**Calculated Fermi velocity and density of states near the Fermi level for crystals that contain selenium**

I ran r2SCAN calculations in GPAW 26.7.0 for 7 crystals that contain selenium, and the table gives the resulting Fermi velocity and density of states near the Fermi level. The geometries came from an earlier relaxation with rev-vdW-DF2. The mean atomic mass was not a result of the calculations but followed from the formula.

```
crystal  structure  mean Fermi velocity (×10⁵ m/s)  DOS within 0.2 eV of the Fermi level (states/eV per atom)  mean atomic mass (u)
NiSe        P4/nmm                           3.000                                                       1.13                 68.83
Co2SeS        P4mm                           2.937                                                       0.85                 57.22
Cu2SeS        P4mm                           4.068                                                       0.73                 59.53
NiSe     NiAs type                           4.078                                                       0.63                 68.83
Fe2SeS        P4mm                           2.896                                                       0.57                 55.68
CrTeSe        P3m1                           5.545                                                       0.42                 86.19
PtTeSe        P3m1                           5.186                                                       0.30                133.88
```

In terms of Fermi velocity, CrTeSe was at the top with 5.545 ×10⁵ m/s and Fe2SeS at the bottom with 2.896 ×10⁵ m/s. There was a general tendency for a higher mean atomic mass to go with a higher Fermi velocity. NiSe (P4/nmm) and Cu2SeS did not fit this. The mean atomic mass of NiSe (P4/nmm) was higher (68.83 u against 59.53 u), but its Fermi velocity was lower, 3.000 ×10⁵ m/s against 4.068 ×10⁵ m/s.